For 15 elemental crystals the calculated density, volume per atom, density of states near the Fermi level and Fermi velocity are given below. The calculations used LAK and were run in VASP 6.6.1.

| crystal | density (g/cm³) | volume per atom (Å³) | DOS within 0.2 eV of the Fermi level (states/eV per atom) | mean Fermi velocity (×10⁵ m/s) |
|---|---|---|---|---|
| Ga (fcc) | 6.254 | 18.514 | 0.4 | 16.8 |
| Al (fcc) | 2.832 | 15.820 | 0.3 | 15.6 |
| Al (hcp) | 2.817 | 15.902 | 0.4 | 15.2 |
| Au (fcc) | 16.988 | 19.253 | 0.3 | 14.4 |
| Ge (Pm-3m) | 5.912 | 20.398 | 0.5 | 14.1 |
| Cu (hcp) | 8.635 | 12.220 | 0.3 | 10.4 |
| Re (hcp) | 20.621 | 14.995 | 0.8 | 5.7 |
| Mo (hcp) | 9.510 | 16.754 | 1.0 | 5.6 |
| W (hcp) | 18.384 | 16.605 | 0.8 | 5.6 |
| Co (fcc) | 8.463 | 11.564 | 0.6 | 5.4 |
| Mo (fcc) | 9.595 | 16.605 | 1.3 | 5.0 |
| Ca (I4/mmm) | 1.513 | 43.989 | 1.4 | 4.5 |
| W (fcc) | 18.159 | 16.811 | 1.2 | 4.4 |
| Ti (fcc) | 4.367 | 18.200 | 1.5 | 3.3 |
| Sc (fcc) | 2.859 | 26.110 | 1.8 | 3.1 |

The highest Fermi velocity in the table belongs to Ga (16.8 ×10⁵ m/s), the lowest to Sc (3.1 ×10⁵ m/s). Broadly, a higher density of states near the Fermi level comes with a lower Fermi velocity in this table, although the pattern is not strict.

Ga and Au go against this tendency. Ga has the higher density of states near the Fermi level (0.4 states/eV per atom against 0.3 states/eV per atom), yet its Fermi velocity is higher (16.8 ×10⁵ m/s against 14.4 ×10⁵ m/s). The same kind of departure appears for Al (hcp) and Cu. Here Al (hcp) reaches a higher density of states near the Fermi level, 0.4 states/eV per atom as opposed to 0.3 states/eV per atom, and still its Fermi velocity is higher, at 15.2 ×10⁵ m/s compared with 10.4 ×10⁵ m/s for Cu.